**Table of density, volume per atom and formation energy for crystals that contain antimony**

For 12 crystals that contain antimony, the table gives the density, volume per atom and formation energy as calculated with PBEsol in VASP.

```
crystal        structure  density (g/cm³)  volume per atom (Å³)  formation energy (eV/atom)
SnBiSbTe4          I-4m2              6.8                33.587                      -0.092
InBiSb          P6_3/mmc              8.7                28.424                       0.047
AlGaB2Sb4           Pmm2              5.4                23.079                       0.630
Ga3In4Sb7            R3m              5.6                32.046                      -0.073
LiSnSb            Cmc2_1              5.6                24.378                      -0.245
In3Sb2P            I-4m2              5.5                31.331                      -0.077
GaIn4Sb3P2            Cm              5.4                29.433                      -0.113
Al3Sb3AsP5          P3m1              3.7                25.135                      -0.053
Cu3SbTe4            Pmm2              6.3                27.290                       0.021
Y2Mn2AlSb           Amm2              5.9                20.350                      -0.290
GaIn3SbAs3          Pmm2              5.6                28.218                      -0.159
Be2SiSnSb2As2         P1              5.0                22.998                      -0.030
```

Of the crystals in the table, AlGaB2Sb4 has the highest formation energy, 0.630 eV/atom, and Y2Mn2AlSb the lowest formation energy, -0.290 eV/atom. The formation energy does not follow the density in any recognisable way within this table. AlGaB2Sb4 and In3Sb2P have nearly the same density, 5.4 g/cm³ and 5.5 g/cm³, but clearly different formation energy: 0.630 eV/atom against -0.077 eV/atom.